### Computed density and lattice parameter a for crystals of the NiAs type

We calculated the density and lattice parameter a of 14 crystals of the NiAs type using SevenNet-l3i5 as implemented in SevenNet, and the results are collected in the following table. Unlike the other columns, the mean atomic mass was obtained from the formula rather than from the calculations.

```json
[
  {"crystal": "SiC", "density (g/cm³)": 3.9, "mean atomic mass (u)": 20.0, "a (Å)": 2.865},
  {"crystal": "MoC", "density (g/cm³)": 8.6, "mean atomic mass (u)": 54.0, "a (Å)": 2.928},
  {"crystal": "NbN", "density (g/cm³)": 8.0, "mean atomic mass (u)": 53.5, "a (Å)": 2.944},
  {"crystal": "ScN", "density (g/cm³)": 4.2, "mean atomic mass (u)": 29.5, "a (Å)": 3.137},
  {"crystal": "NiAs", "density (g/cm³)": 7.7, "mean atomic mass (u)": 66.8, "a (Å)": 3.642},
  {"crystal": "SiSn", "density (g/cm³)": 5.3, "mean atomic mass (u)": 73.4, "a (Å)": 3.915},
  {"crystal": "TiSb", "density (g/cm³)": 6.3, "mean atomic mass (u)": 84.8, "a (Å)": 4.049},
  {"crystal": "MnSb", "density (g/cm³)": 7.2, "mean atomic mass (u)": 88.3, "a (Å)": 4.099},
  {"crystal": "NiBi", "density (g/cm³)": 11.2, "mean atomic mass (u)": 133.8, "a (Å)": 4.163},
  {"crystal": "MgTe", "density (g/cm³)": 4.7, "mean atomic mass (u)": 76.0, "a (Å)": 4.226},
  {"crystal": "PdBi", "density (g/cm³)": 11.3, "mean atomic mass (u)": 157.7, "a (Å)": 4.325},
  {"crystal": "CdTe", "density (g/cm³)": 6.8, "mean atomic mass (u)": 120.0, "a (Å)": 4.338},
  {"crystal": "PtBi", "density (g/cm³)": 14.2, "mean atomic mass (u)": 202.0, "a (Å)": 4.417},
  {"crystal": "NaSb", "density (g/cm³)": 4.1, "mean atomic mass (u)": 72.4, "a (Å)": 4.898}
]
```

The mean atomic mass and the lattice parameter a tend to increase together, so that crystals whose mean atomic mass is higher mostly show a larger lattice parameter a. This trend does not hold for every pair, however. Of NiBi and NaSb, NiBi has the higher mean atomic mass (133.8 u against 72.4 u), yet its lattice parameter a (4.163 Å) is smaller than that of NaSb (4.898 Å). A similar mean atomic mass, 73.4 u for SiSn and 72.4 u for NaSb, does not imply a similar lattice parameter a: the values are 3.915 Å and 4.898 Å. The series NiBi 4.163 Å, PdBi 4.325 Å, PtBi 4.417 Å shows a lattice parameter a that increases with every step down the group of the changing element.